# Sheets that contain selenium: energy above the bulk, layer spacing, minimum direct gap and ionisation energy

This entry recorded the energy above the bulk, layer spacing, minimum direct gap and ionisation energy of 13 sheets that contain selenium. All values were calculated at the r2SCAN+rVV10 level with VASP.

```
crystal	form	energy above the bulk (J/m²)	layer spacing (Å)	minimum direct gap (eV)	ionisation energy (eV)
Ge4TeSe3	2 layers	0.5	5.507	1.2	4.77
Ge2Bi2Se5	2 layers	0.3	16.339	0.7	5.48
PtSnSe2S2	3 layers	0.3	5.804	1.4	6.07
MoSe2	5 layers	0.4	6.550	1.5	5.22
PtSnSe4	3 layers	0.3	5.956	1.0	5.68
AgBiP2Se6	2 layers	0.3	6.760	1.9	5.74
Zr2HfSnSe8	2 layers	0.3	6.277	1.1	6.09
InSe	2 layers	0.2	8.502	1.5	5.95
GeSn2Se6	2 layers	0.3	6.257	0.9	6.17
SnSe2	4 layers	0.3	6.243	1.2	6.30
WMoSe4	2 layers	0.4	6.585	1.5	5.31
WMoTe3Se	2 layers	0.4	7.141	1.2	5.16
Sc2Ge2Se5	2 layers	0.3	15.926	1.0	5.94
```

The ionisation energy ranged from 4.77 eV for Ge4TeSe3 to 6.30 eV for SnSe2. The crystals with the higher energy above the bulk generally had the lower ionisation energy. Not every crystal followed this tendency. SnSe2, with an energy above the bulk of 0.3 J/m², had a higher energy above the bulk than InSe (0.2 J/m²), yet its ionisation energy of 6.30 eV was higher than the 5.95 eV of InSe. Averaged over the 5 crystals that contain tin, the ionisation energy was 6.06 eV, and over the rest 5.45 eV.